## Density, mean nearest-neighbour distance, transverse speed of sound and shear modulus in a set of crystals of space group Pm-3m

This table holds calculated density, mean nearest-neighbour distance, transverse speed of sound and shear modulus for 10 crystals of space group Pm-3m. The method was optB88-vdW, run in SIESTA.

| crystal | density (g/cm³) | mean nearest-neighbour distance (Å) | transverse speed of sound (km/s) | shear modulus (GPa) |
|---|---|---|---|---|
| Te | 6.3 | 3.23 | 1.473 | 13.67 |
| Pb4Se3S | 7.6 | 3.10 | 1.923 | 28.26 |
| Sn4Se3S | 5.5 | 3.04 | 2.310 | 29.42 |
| Sr3SnO | 4.9 | 2.78 | 2.851 | 39.43 |
| Zn4Se3S | 5.8 | 2.67 | 2.672 | 41.39 |
| Mg4Se3S | 3.7 | 2.73 | 3.512 | 46.02 |
| Ca3SnO | 3.8 | 2.61 | 3.606 | 49.31 |
| ZnCd3O4 | 7.7 | 2.33 | 2.796 | 60.22 |
| Zn3CdO4 | 7.0 | 2.22 | 3.089 | 67.20 |
| Mg3ZnO4 | 4.3 | 2.14 | 5.059 | 110.15 |

Here shear modulus and transverse speed of sound mostly rise together. A higher shear modulus usually comes with a higher transverse speed of sound. ZnCd3O4 and Mg4Se3S break the pattern. With 60.22 GPa against 46.02 GPa, ZnCd3O4 has the higher shear modulus. Its transverse speed of sound of 2.796 km/s is lower than the 3.512 km/s of Mg4Se3S. Zn3CdO4 and Ca3SnO also break the pattern. Zn3CdO4 has the higher shear modulus, at 67.20 GPa against 49.31 GPa. Yet its transverse speed of sound is lower: 3.089 km/s against 3.606 km/s. The highest transverse speed of sound belongs to Mg3ZnO4, with 5.059 km/s. The lowest transverse speed of sound belongs to Te, with 1.473 km/s. For the 5 crystals that contain oxygen, the transverse speed of sound averages 3.480 km/s. For all the others it averages 2.378 km/s.